Films with (110) faces: minimum direct gap, electron affinity and ionisation energy

Here are 7 films with (110) faces, with their minimum direct gap, electron affinity and ionisation energy as calculated with LDA using VASP 6.6.1. The atoms sit where a prior relaxation with PBE placed them.

| crystal | crystal structure | film | minimum direct gap (eV) | electron affinity (eV) | ionisation energy (eV) |
|---|---|---|---|---|---|
| GaAs(110) | zinc blende | 10.2 Å | 0.8 | 4.40 | 5.13 |
| InAs(110) | zinc blende | 6.5 Å | 0.7 | 4.68 | 5.14 |
| InP(110) | zinc blende | 6.3 Å | 1.0 | 4.80 | 5.42 |
| CdPdO2(110) | Pmna | 3.5 Å | 0.7 | 5.31 | 5.88 |
| MgTe(110) | zinc blende | 20.7 Å | 2.3 | 3.75 | 6.00 |
| GaN(110) | zinc blende | 6.4 Å | 1.6 | 4.63 | 6.10 |
| SiO2(110) | C222_1 | 8.8 Å | 2.6 | 4.93 | 7.48 |

By and large, the higher the ionisation energy, the larger the minimum direct gap. The tendency has exceptions, among them CdPdO2(110) and GaAs(110). Although the ionisation energy of CdPdO2(110) is higher, at 5.88 eV against 5.13 eV, its minimum direct gap is smaller: 0.7 eV against 0.8 eV. SiO2(110) tops the list for ionisation energy with 7.48 eV, while GaAs(110) comes last with 5.13 eV.